## Values of effective electron mass and band gap in crystals that contain lanthanum

This table covers 14 crystals that contain lanthanum. Their effective electron mass and band gap were obtained from calculations with r2SCAN in VASP 6.6.1. The calculations start from structures that had already been relaxed with PBEsol. Unlike the other columns, the mean atomic mass derives from the formula rather than from the calculations.

| crystal | structure | electron mass (mₑ) | mean atomic mass (u) | band gap (eV) |
|---|---|---|---|---|
| LaSeO | Cmce | 0.488 | 78 | 0.753 |
| La2SeSO2 | Cmc2_1 | 0.506 | 70 | 1.210 |
| LaSb3O9 | C222_1 | 0.532 | 50 | 2.162 |
| NaLaTi2O6 | P4/mmm | 0.659 | 35 | 2.425 |
| La2TiZnO6 | Fm-3m | 0.621 | 49 | 2.836 |
| LaAl2BiO6 | R32 | 0.329 | 50 | 3.216 |
| LaYGa2O6 | P4/mmm | 0.552 | 46 | 3.573 |
| LaYSc2O6 | P-3m1 | 0.933 | 41 | 3.730 |
| LaAlGa2O6 | R3 | 0.345 | 40 | 3.752 |
| La2LuScO6 | Pm | 0.700 | 59 | 3.848 |
| KLaHf2O6 | Pmm2 | 0.671 | 63 | 4.139 |
| NaLaHf2O6 | P4/mmm | 0.842 | 61 | 4.160 |
| LaGdO3 | P3m1 | 0.894 | 69 | 4.250 |
| La2AlGaO6 | R-3 | 1.351 | 47 | 4.912 |

Crystals with a larger effective electron mass generally have a larger band gap as well. NaLaTi2O6 has a larger effective electron mass than LaAlGa2O6 (0.659 mₑ against 0.345 mₑ), yet its band gap is smaller, at 2.425 eV against 3.752 eV. La2AlGaO6 shows the largest effective electron mass in the table (1.351 mₑ), while LaAl2BiO6 shows the smallest effective electron mass (0.329 mₑ).